Table of formation energy and band gap for a set of crystals of space group C2/m that contain cadmium

The table below lists the formation energy and band gap of 14 crystals of space group C2/m that contain cadmium, as calculated with PBEsol in SIESTA. It should be stated that the mean atomic mass follows from the formula alone and is not a calculated quantity.

```json
[
  {"crystal": "Na3Li3CdBr8", "mean atomic mass (u)": 56.10, "formation energy (eV/atom)": -1.61, "band gap (eV)": 3.388},
  {"crystal": "HfCdO3", "mean atomic mass (u)": 67.78, "formation energy (eV/atom)": -2.56, "band gap (eV)": 2.539},
  {"crystal": "CdSiO3", "mean atomic mass (u)": 37.70, "formation energy (eV/atom)": -1.97, "band gap (eV)": 1.642},
  {"crystal": "Cd2HgC3N6", "mean atomic mass (u)": 45.46, "formation energy (eV/atom)": 0.11, "band gap (eV)": 1.528},
  {"crystal": "Mg2CdHg3O6", "mean atomic mass (u)": 71.57, "formation energy (eV/atom)": -1.30, "band gap (eV)": 1.261},
  {"crystal": "CdHg2C3N6", "mean atomic mass (u)": 52.81, "formation energy (eV/atom)": 0.23, "band gap (eV)": 1.232},
  {"crystal": "SrCaCd4P4", "mean atomic mass (u)": 70.12, "formation energy (eV/atom)": -0.62, "band gap (eV)": 0.904},
  {"crystal": "Cd3Pb9Te6Se4S2", "mean atomic mass (u)": 139.48, "formation energy (eV/atom)": -0.47, "band gap (eV)": 0.509},
  {"crystal": "ZnCd", "mean atomic mass (u)": 88.89, "formation energy (eV/atom)": 0.11, "band gap (eV)": 0.000},
  {"crystal": "Cd13Fe", "mean atomic mass (u)": 108.37, "formation energy (eV/atom)": 0.04, "band gap (eV)": 0.000},
  {"crystal": "Cd2Au3", "mean atomic mass (u)": 163.15, "formation energy (eV/atom)": -0.18, "band gap (eV)": 0.000},
  {"crystal": "Cd2Ge3", "mean atomic mass (u)": 88.54, "formation energy (eV/atom)": 0.21, "band gap (eV)": 0.000},
  {"crystal": "Cd3SnTe2Se2", "mean atomic mass (u)": 108.64, "formation energy (eV/atom)": -0.37, "band gap (eV)": 0.000},
  {"crystal": "Cd2Sn2Te3Se", "mean atomic mass (u)": 115.50, "formation energy (eV/atom)": -0.33, "band gap (eV)": 0.000}
]
```

A higher mean atomic mass is, for the most part, accompanied by a smaller band gap. One departure from the trend concerns Cd3Pb9Te6Se4S2 and ZnCd. With a mean atomic mass of 139.48 u, Cd3Pb9Te6Se4S2 lies above ZnCd at 88.89 u, but its band gap, 0.509 eV, is larger than that of ZnCd, 0.000 eV. A distinction can be drawn between the 3 crystals that contain oxygen, with a mean band gap of 1.814 eV, and the rest, with 0.687 eV.

Band gaps obtained with PBEsol tend to be smaller than the corresponding measured gaps.